Table of densities of states near the Fermi level for crystals of space group C222

The densities of states near the Fermi level in the following table are calculated values. They were obtained with LDA in GPAW 26.7.0 for 13 crystals of space group C222. Before these calculations, the structures had been relaxed with another method, r2SCAN. The mean atomic mass in the table is not a result of the calculations. It follows directly from the chemical formula.

| crystal | DOS within 0.2 eV of the Fermi level (states/eV per atom) | mean atomic mass (u) |
|---|---|---|
| Sn5Pb3 | 0.535 | 152 |
| In5Pb3 | 0.502 | 149 |
| Ge5Pb3 | 0.478 | 123 |
| TaW2Ge6 | 0.369 | 109 |
| GaInSb2 | 0.397 | 107 |
| InAlSb2 | 0.382 | 96 |
| InBSb2 | 0.484 | 92 |
| TaNb2Ge6 | 0.396 | 89 |
| TaV2Ge6 | 0.516 | 80 |
| Ti2WGe6 | 0.322 | 79 |
| HfTa2Si6 | 0.211 | 79 |
| Ta2NbSi6 | 0.363 | 69 |
| Ti2MoSi6 | 0.291 | 40 |

With 0.535 states/eV per atom, the density of states near the Fermi level of Sn5Pb3 is the highest in this table. The density of states near the Fermi level of HfTa2Si6, 0.211 states/eV per atom, is the lowest. On the whole, the mean atomic mass rises with the density of states near the Fermi level: where the density of states near the Fermi level is higher, the mean atomic mass is mostly higher too.

TaV2Ge6 and TaW2Ge6 go against this tendency. The density of states near the Fermi level is 0.516 states/eV per atom for TaV2Ge6 and 0.369 states/eV per atom for TaW2Ge6, so it is higher for TaV2Ge6, but the mean atomic mass of TaV2Ge6 is lower: 80 u compared with 109 u. The 3 crystals that contain silicon have a mean density of states near the Fermi level of 0.288 states/eV per atom, the others one of 0.438 states/eV per atom.